We calculated the effective hole masses of 15 crystals of space group R3m that contain sulfur with PBEsol in SIESTA. The results are collected in the table below. The mean atomic mass follows from the chemical formula alone, so it is not a calculated result.

| crystal | mean atomic mass (u) | hole mass (mₑ) |
|---|---|---|
| Zn4TeSeS2 | 66.5 | 0.24 |
| MgPbSeS | 85.6 | 0.29 |
| YAgTeS | 89.1 | 0.24 |
| Zn3CdSe2S2 | 66.3 | 0.28 |
| Cd4HgS5 | 81.1 | 0.27 |
| CdZnS2 | 60.5 | 0.35 |
| MgGeSeS | 52.0 | 0.65 |
| Mg3Cd2Se2S3 | 55.2 | 0.51 |
| Zn4HgSeS4 | 66.9 | 0.42 |
| VTl3Se3S | 116.6 | 0.70 |
| Cd7Se2S5 | 78.9 | 0.32 |
| NaScTeS | 56.9 | 0.31 |
| Cd5Se2S3 | 81.6 | 0.26 |
| Zn5Se2S3 | 58.1 | 0.36 |
| ZnAlAsS | 49.8 | 0.27 |

The effective hole mass does not follow the mean atomic mass in any clear way for these crystals. For the 3 crystals that contain magnesium, the mean effective hole mass is 0.48 mₑ, compared with 0.34 mₑ for the others.